Results for point defects in crystals that contain indium: maximum gap near the Fermi level and defect formation energy

This table gives computed maximum gap near the Fermi level and defect formation energy for 11 point defects in crystals that contain indium. The calculations used PBE as implemented in GPAW.

| crystal | crystal structure | defect | max. gap near the Fermi level (eV) | defect formation energy (eV) |
|---|---|---|---|---|
| MgAlInO4 | R3m | In vacancy, cell of 27 atoms | 2.48 | 8.446 |
| In2Si2O7 | C2/m | Si-on-In antisite, cell of 33 atoms | 2.26 | 0.056 |
| InHF2 | P4/mmm | H vacancy, cell of 31 atoms | 1.45 | 0.427 |
| Sc2Al3In3N8 | Cmm2 | In-on-Sc antisite (site 1 of 2), cell of 32 atoms | 1.43 | 3.292 |
| ZnIn2O4 | spinel | Zn vacancy, cell of 27 atoms | 1.22 | 6.104 |
| In8TeSeS6 | Cm | Se-on-S antisite (site 4 of 4), cell of 32 atoms | 1.19 | 0.103 |
| Al2InN3 | Cm | In vacancy (site 1 of 2), cell of 35 atoms | 1.06 | 5.540 |
| Sc2AlInN4 | Pmmm | In vacancy, cell of 31 atoms | 0.84 | 3.230 |
| ScIn3O6 | R3 | Sc interstitial, cell of 31 atoms | 0.73 | 0.100 |
| GaInCu2S4 | I-4 | In vacancy, cell of 31 atoms | 0.57 | 2.598 |
| InBiSe3 | – | Se vacancy (next to 1 Bi and 2 In), sheet, cell of 19 atoms | 0.29 | 1.849 |

- The maximum gap near the Fermi level spans from 0.29 eV for the Se vacancy in InBiSe3 to 2.48 eV for the In vacancy in MgAlInO4.
- The table gives no clear link between the defect formation energy and the maximum gap near the Fermi level.
- The mean maximum gap near the Fermi level is 1.67 eV over the 4 crystals that contain oxygen. It is 0.98 eV over the remaining crystals.

Each defect is neutral. Its energy is computed for atoms exchanged with the pure elements.